The table lists mean nearest-neighbour distance and work function for 12 films that contain caesium, all calculated with PBEsol in GPAW 26.7.0.

```json
[
  {"crystal": "Cs5Na2Y7(10-10)", "crystal structure": "–", "film": "8 Å, Na at the surface", "mean nearest-neighbour distance (Å)": 3.5135, "work function (eV)": 2.2},
  {"crystal": "CsK(101)", "crystal structure": "P4/mmm", "film": "11.7 Å", "mean nearest-neighbour distance (Å)": 4.7728, "work function (eV)": 2.2},
  {"crystal": "CsRb2(110)", "crystal structure": "–", "film": "8 Å, Rb at the surface", "mean nearest-neighbour distance (Å)": 4.9050, "work function (eV)": 2.3},
  {"crystal": "CsY(10-10)", "crystal structure": "–", "film": "8 Å, Cs at the surface", "mean nearest-neighbour distance (Å)": 3.4875, "work function (eV)": 2.3},
  {"crystal": "Cs5Rb2Y7(10-10)", "crystal structure": "–", "film": "8 Å, Rb at the surface", "mean nearest-neighbour distance (Å)": 3.4892, "work function (eV)": 2.3},
  {"crystal": "Cs5K2Y7(10-10)", "crystal structure": "–", "film": "8 Å, K at the surface", "mean nearest-neighbour distance (Å)": 3.4918, "work function (eV)": 2.4},
  {"crystal": "CsC8(10-10)", "crystal structure": "P6/mmm", "film": "17.2 Å", "mean nearest-neighbour distance (Å)": 1.6192, "work function (eV)": 2.8},
  {"crystal": "CsNa2Bi(110)", "crystal structure": "Heusler", "film": "8.6 Å", "mean nearest-neighbour distance (Å)": 3.3865, "work function (eV)": 2.9},
  {"crystal": "Cs2WCl4F2(110)", "crystal structure": "–", "film": "7 Å, F at the surface", "mean nearest-neighbour distance (Å)": 2.4195, "work function (eV)": 3.3},
  {"crystal": "CsCoCuS2(100)", "crystal structure": "I-4m2", "film": "5.7 Å", "mean nearest-neighbour distance (Å)": 2.4301, "work function (eV)": 3.6},
  {"crystal": "CsTaTe3(10-10)", "crystal structure": "P6_3/mmc", "film": "6.9 Å", "mean nearest-neighbour distance (Å)": 2.9786, "work function (eV)": 3.8},
  {"crystal": "Cs2PdPt2Se4(110)", "crystal structure": "Fmmm", "film": "11.4 Å", "mean nearest-neighbour distance (Å)": 2.6751, "work function (eV)": 4.1}
]
```

Crystals that contain yttrium, 4 in all, averaged 2.3 eV in work function, against 3.1 eV for the remaining ones. A tendency showed between mean nearest-neighbour distance and work function: as one rose, the other mostly fell. CsTaTe3(10-10) and CsC8(10-10) did not fit the tendency. CsTaTe3(10-10) had the larger mean nearest-neighbour distance, 2.9786 Å against 1.6192 Å, and still the larger work function, 3.8 eV against 2.8 eV.